Films with (10-11) faces: electron affinity, ionisation energy and band gap

We ran PBEsol in the unnamed code on 8 films with (10-11) faces. What came out is the electron affinity, ionisation energy and band gap you see in the table.

```
crystal,crystal structure,film,electron affinity (eV),ionisation energy (eV),band gap (eV)
C(10-11),R-3,"4.0 Å, H-capped",1.1,4.604,3.52
KSbO3(10-11),R-3,13.6 Å,2.3,4.851,2.54
Hf2CN4(10-11),P-3m1,14.2 Å,3.0,5.599,2.62
CdTiO3(10-11),R-3,4.3 Å,3.5,5.919,2.39
Si(10-11),P6_3/mmc,"13.2 Å, H-capped",3.9,4.494,0.61
TiZnO3(10-11),R-3,8.4 Å,4.0,6.710,2.75
Mg3P2(10-11),P-3m1,12.5 Å,4.2,5.558,1.36
TeSe2(10-11),–,"10 Å, Se at the surface",4.8,4.991,0.21
```

Which crystal has the largest band gap? That's C(10-11), at 3.52 eV. The smallest belongs to TeSe2(10-11), at 0.21 eV. Now compare the band gap with the electron affinity. A larger band gap mostly comes with a smaller electron affinity. But look at TiZnO3(10-11) and KSbO3(10-11). TiZnO3(10-11) has the larger band gap, 2.75 eV against 2.54 eV. Yet its electron affinity is larger: 4.0 eV against 2.3 eV.